Each row gives longitudinal speed of sound and mean nearest-neighbour distance for one of 12 crystals of two elements. The values come from HSE06 calculations in the unnamed plane-wave code.

| crystal | longitudinal speed of sound (km/s) | mean nearest-neighbour distance (Å) |
|---|---|---|
| AlN (zinc blende) | 10.9 | 1.8902 |
| MoP2 (Cmc2_1) | 8.1 | 2.2563 |
| Y2O3 (Pnma) | 6.5 | 2.2575 |
| PtSi2 (Pnnm) | 5.7 | 2.3843 |
| CoMo2 (I4/mcm) | 6.7 | 2.4733 |
| Pd3Se2 (R32) | 4.1 | 2.5285 |
| TaV2 (cubic Laves) | 4.7 | 2.6450 |
| Ta3Pd (Pm-3n) | 4.8 | 2.6578 |
| NbGe2 (P6_222) | 6.3 | 2.6590 |
| AlAg (WC type) | 4.7 | 2.7855 |
| PdPb (NiAs type) | 3.2 | 2.8040 |
| ScCu (CsCl type) | 5.3 | 2.8269 |

Of all crystals listed, AlN has the highest longitudinal speed of sound (10.9 km/s) and PdPb the lowest (3.2 km/s). The longitudinal speed of sound and the mean nearest-neighbour distance tend to move in opposite directions in this table. Compare ScCu with Pd3Se2. The longitudinal speed of sound is 5.3 km/s for ScCu and 4.1 km/s for Pd3Se2. The mean nearest-neighbour distance is 2.8269 Å for ScCu and 2.5285 Å for Pd3Se2, so ScCu has the larger mean nearest-neighbour distance despite its higher longitudinal speed of sound. The 3 crystals that contain palladium have a mean longitudinal speed of sound of 4.0 km/s. The others have a mean of 6.5 km/s.